# Outward shift of the neighbours, density of states near the Fermi level and defect formation energy of point defects in crystals that contain carbon

Calculated outward shift of the neighbours, density of states near the Fermi level and defect formation energy are given for 20 point defects in crystals that contain carbon. The calculations were done with PBE in GPAW 26.7.0.

| crystal | crystal structure | defect | mean outward shift of neighbours (Å) | DOS within 0.4 eV of the Fermi level (states/eV per atom) | defect formation energy (eV) |
|---|---|---|---|---|---|
| ZrHf3C4 | R-3m | Hf vacancy (site 1 of 2), cell of 31 atoms | 0.09 | 0.30 | 9.5 |
| Si4GeSnC4 | P3m1 | Si vacancy (site 3 of 4), cell of 29 atoms | 0.28 | 0.24 | 5.6 |
| HfTa2C3 | P-3m1 | Ta vacancy, cell of 23 atoms | 0.06 | 0.25 | 5.5 |
| Ta3NbC4 | P4/mmm | Ta vacancy (site 2 of 2), cell of 31 atoms | 0.03 | 0.31 | 4.3 |
| NbSiC2 | P6_3mc | Si vacancy, cell of 31 atoms | 0.20 | 0.38 | 4.0 |
| Ge5C | P-62m | C-on-Ge antisite (next to 1 C), cell of 36 atoms | -0.34 | 0.11 | 2.8 |
| Si6GeC5 | Cm | Ge-on-C antisite (site 1 of 5), cell of 24 atoms | 0.31 | 0.12 | 2.7 |
| Si5C | C2/m | Si vacancy (site 3 of 5), cell of 23 atoms | 0.36 | 0.23 | 2.7 |
| WSiC2 | P6_3mc | Si-on-C antisite (next to 3 Si and 1 W), cell of 32 atoms | 0.30 | 0.44 | 2.4 |
| Hf3WC4 | R-3m | C vacancy (next to 6 Hf), cell of 31 atoms | 0.07 | 0.26 | 1.6 |
| Si4Ge2SnC3 | Cm | C vacancy (site 1 of 3), cell of 29 atoms | 0.20 | 0.20 | 1.5 |
| Ge3C | P3m1 | Ge vacancy (next to 3 C), cell of 35 atoms | 0.43 | 0.20 | 1.0 |
| HfTiC2 | R-3m | C vacancy, cell of 27 atoms | 0.09 | 0.21 | 0.9 |
| SiGePbC | R3m | Si vacancy, cell of 27 atoms | -2.36 | 0.29 | 0.9 |
| Hf2TiC3 | P-3m1 | Ti-on-Hf antisite, cell of 24 atoms | -0.04 | 0.16 | 0.4 |
| Si2C | Imm2 | Si vacancy (next to 4 Si), cell of 29 atoms | -0.18 | 0.10 | 0.4 |
| Si3GeSnC3 | Pmm2 | Sn vacancy, cell of 31 atoms | 0.16 | 0.15 | 0.2 |
| Si2GeC | P3m1 | Ge-on-Si antisite (site 5 of 6), cell of 36 atoms | 0.37 | 0.18 | 0.0 |
| Si3Ge2C | Imm2 | Ge-on-C antisite, cell of 30 atoms | 0.37 | 0.07 | -0.1 |
| Si4Ge3C | P-43m | Si-on-C antisite, cell of 32 atoms | 0.36 | 0.06 | -1.7 |

Of all entries, the outward shift of the neighbours of the Ge vacancy in Ge3C is largest (0.43 Å). That of the Si vacancy in SiGePbC is smallest (-2.36 Å). No clear tendency links the outward shift of the neighbours to the defect formation energy in these data. The defects are neutral. Their energies are given for atoms exchanged with the pure elements.